The table below lists the transverse speeds of sound of 17 crystals of three elements, calculated with PET-MAD-S 1.6 in UPET. The mean atomic mass given in the table is not a calculated quantity. It follows directly from the chemical formula.

| crystal | structure | transverse speed of sound (km/s) | mean atomic mass (u) |
|---|---|---|---|
| AgSbS2 | Pnma | 1.445 | 73.4 |
| NaSnSb | P6_3mc | 1.781 | 87.8 |
| ZnCdSe2 | R3m | 1.924 | 83.9 |
| SrHfCl2 | P-3m1 | 2.318 | 84.3 |
| Ru4GeSn3 | R3 | 2.446 | 104.1 |
| WMoC | R3m | 2.840 | 97.3 |
| Al4GaAs5 | I-4 | 3.159 | 55.2 |
| AlInS3 | R3c | 3.217 | 47.6 |
| TiAlRu2 | Heusler | 3.429 | 69.2 |
| TaNbC2 | C2/m | 3.453 | 74.5 |
| KTiS2 | P-3m1 | 3.473 | 37.8 |
| Ga2In3N5 | C2/m | 3.503 | 55.4 |
| HfMoN2 | P-6m2 | 3.653 | 75.6 |
| Y4AlN5 | R-3m | 4.018 | 45.3 |
| NaMgP | P4/nmm | 4.275 | 26.1 |
| Nb3VN5 | Cm | 4.410 | 44.4 |
| Si5Ge2C3 | C2 | 5.258 | 32.2 |

Crystals with a higher mean atomic mass tend to have a lower transverse speed of sound, although the trend is not without exceptions. An exception is WMoC. Its mean atomic mass (97.3 u) is higher than that of AgSbS2 (73.4 u), yet its transverse speed of sound, 2.840 km/s, is higher than the 1.445 km/s of AgSbS2.